## Films with (110) faces, calculated work function, density of states near the Fermi level, mean nearest-neighbour distance and net spin moment per atom

For 6 films with (110) faces, the table lists work function, density of states near the Fermi level, mean nearest-neighbour distance and net spin moment per atom as calculated at the PBEsol level in Quantum ESPRESSO 7.5.

| crystal | crystal structure | film | work function (eV) | DOS within 0.2 eV of the Fermi level (states/eV per atom) | mean nearest-neighbour distance (Å) | net moment per atom (μB) |
|---|---|---|---|---|---|---|
| TiAu2(110) | I4/mmm | 12.1 Å | 4.751 | 0.75 | 2.7520 | 0.001 |
| NbZn2Fe(110) | P4/mmm | 5.8 Å | 4.279 | 0.80 | 2.5581 | 0.601 |
| HfFe2W(110) | P4/mmm | 6.4 Å | 4.421 | 0.76 | 2.5026 | 0.102 |
| AlCoCuW(110) | P4mm | 7.9 Å | 4.632 | 0.84 | 2.4406 | 0.192 |
| MnNi(110) | CsCl type | 6.1 Å | 4.667 | 0.77 | 2.4329 | 2.166 |
| FeCoNi2(110) | Pmmm | 6.0 Å | 5.209 | 0.93 | 2.3993 | 1.470 |

As a rule, a larger mean nearest-neighbour distance goes with a smaller net spin moment per atom here, with some exceptions. NbZn2Fe(110) goes against this. Its mean nearest-neighbour distance is larger than that of HfFe2W(110) (2.5581 Å against 2.5026 Å), yet its net spin moment per atom is larger (0.601 μB against 0.102 μB).